**Results for films that contain nitrogen: ionisation energy and minimum direct gap**

For each of 20 films that contain nitrogen, the table gives ionisation energy and minimum direct gap. Values are results of HSE06@PBE calculations carried out with GPAW. The input structures were relaxed with PBEsol prior to this work.

```
crystal,crystal structure,film,ionisation energy (eV),minimum direct gap (eV)
AlBAsN(11-20),R3m,6.5 Å,5.382,2.06
Ge2N2O(110),Cmc2_1,14.8 Å,7.545,3.54
B2PN(11-20),P3m1,7.2 Å,5.233,1.98
AlGaInN3(001),P2_1,4.9 Å,6.684,2.43
Ta2SbN5(001),–,"10 Å, Sb at the surface",5.716,1.48
Y2AlGaN4(010),Cm,5.2 Å,4.434,2.25
GaNO4(100),I-4,9.1 Å,9.170,5.29
InAlN2(010),Pmc2_1,17.3 Å,6.035,2.28
Si15P2N18(0001),–,"7 Å, P at the surface",6.715,3.07
GaInN2(010),Cm,5.0 Å,6.163,1.66
Si2CN4(100),Aea2,11.0 Å,7.455,5.17
LiSiNO(100),Pca2_1,5.2 Å,6.778,4.81
Al5B2N7(110),–,"11 Å, B at the surface",7.350,2.73
LiMgN(101),P4_2/mmc,11.5 Å,4.053,2.24
InN(11-20),–,"7 Å, In at the surface",5.974,1.18
Li4NCl(11-20),R-3m,7.2 Å,4.295,2.49
YN(001),rock salt,9.7 Å,3.894,1.36
NaN3(100),C2/m,11.8 Å,6.303,5.48
Ta3N5(001),Cmcm,5.1 Å,5.792,1.89
NaLiAsPN4(100),I-4,12.4 Å,5.320,2.25
```

- Crystals with a larger minimum direct gap tend to have a higher ionisation energy as well, though not in every case.
- A counterexample is Li4NCl(11-20) against GaInN2(010): its minimum direct gap is larger (2.49 eV against 1.66 eV), but its ionisation energy of 4.295 eV is lower than the 6.163 eV of GaInN2(010).
- Of the crystals listed, NaN3(100) has the largest minimum direct gap, at 5.48 eV, and InN(11-20) the smallest, at 1.18 eV.